## Calculated density of states near the Fermi level, net spin moment per atom and mean nearest-neighbour distance of films that contain platinum

The table lists the density of states near the Fermi level, net spin moment per atom and mean nearest-neighbour distance of 10 films that contain platinum. All values were calculated with PBEsol in VASP 6.6.1.

```json
[
  {"crystal": "NiPt(11-20)", "crystal structure": "R-3m", "film": "8.0 Å", "DOS within 0.2 eV of the Fermi level (states/eV per atom)": 1.69, "net moment per atom (μB)": 0.57, "mean nearest-neighbour distance (Å)": 2.5185},
  {"crystal": "Ni2Pt(10-11)", "crystal structure": "P-3m1", "film": "8.5 Å", "DOS within 0.2 eV of the Fermi level (states/eV per atom)": 1.62, "net moment per atom (μB)": 0.56, "mean nearest-neighbour distance (Å)": 2.4183},
  {"crystal": "Co2NiPt(001)", "crystal structure": "–", "film": "9 Å, Ni at the surface", "DOS within 0.2 eV of the Fermi level (states/eV per atom)": 1.35, "net moment per atom (μB)": 1.17, "mean nearest-neighbour distance (Å)": 2.4054},
  {"crystal": "Co3Pd2Pt(11-20)", "crystal structure": "–", "film": "8 Å, Pt at the surface", "DOS within 0.2 eV of the Fermi level (states/eV per atom)": 1.30, "net moment per atom (μB)": 1.14, "mean nearest-neighbour distance (Å)": 2.4395},
  {"crystal": "Fe3Pt(111)", "crystal structure": "–", "film": "11 Å, Fe at the surface", "DOS within 0.2 eV of the Fermi level (states/eV per atom)": 1.24, "net moment per atom (μB)": 2.12, "mean nearest-neighbour distance (Å)": 2.5766},
  {"crystal": "FeCoPt2(110)", "crystal structure": "–", "film": "8 Å, Co at the surface", "DOS within 0.2 eV of the Fermi level (states/eV per atom)": 1.12, "net moment per atom (μB)": 1.42, "mean nearest-neighbour distance (Å)": 2.5382},
  {"crystal": "FePt(110)", "crystal structure": "–", "film": "8 Å, Fe at the surface", "DOS within 0.2 eV of the Fermi level (states/eV per atom)": 1.12, "net moment per atom (μB)": 1.68, "mean nearest-neighbour distance (Å)": 2.6095},
  {"crystal": "Fe3NiPt(001)", "crystal structure": "–", "film": "13 Å, Pt at the surface", "DOS within 0.2 eV of the Fermi level (states/eV per atom)": 0.86, "net moment per atom (μB)": 1.81, "mean nearest-neighbour distance (Å)": 2.4558},
  {"crystal": "MnAlPt(11-20)", "crystal structure": "P6_3/mmc", "film": "6.4 Å", "DOS within 0.2 eV of the Fermi level (states/eV per atom)": 0.78, "net moment per atom (μB)": 1.24, "mean nearest-neighbour distance (Å)": 2.5303},
  {"crystal": "MnPtSb(110)", "crystal structure": "half-Heusler", "film": "4.3 Å", "DOS within 0.2 eV of the Fermi level (states/eV per atom)": 0.70, "net moment per atom (μB)": 1.37, "mean nearest-neighbour distance (Å)": 2.5390}
]
```

Crystals with a larger net spin moment per atom mostly have a larger mean nearest-neighbour distance as well. An exception is Fe3NiPt(001). Its net spin moment per atom of 1.81 μB is larger than the 1.37 μB of MnPtSb(110). Its mean nearest-neighbour distance of 2.4558 Å is smaller than the 2.5390 Å of MnPtSb(110). Co2NiPt(001) and NiPt(11-20) are another exception. Co2NiPt(001) has the larger net spin moment per atom, with 1.17 μB against 0.57 μB. Yet its mean nearest-neighbour distance is smaller than that of NiPt(11-20), with 2.4054 Å against 2.5185 Å. The smallest mean nearest-neighbour distance belongs to Co2NiPt(001) (2.4054 Å). The largest belongs to FePt(110) (2.6095 Å).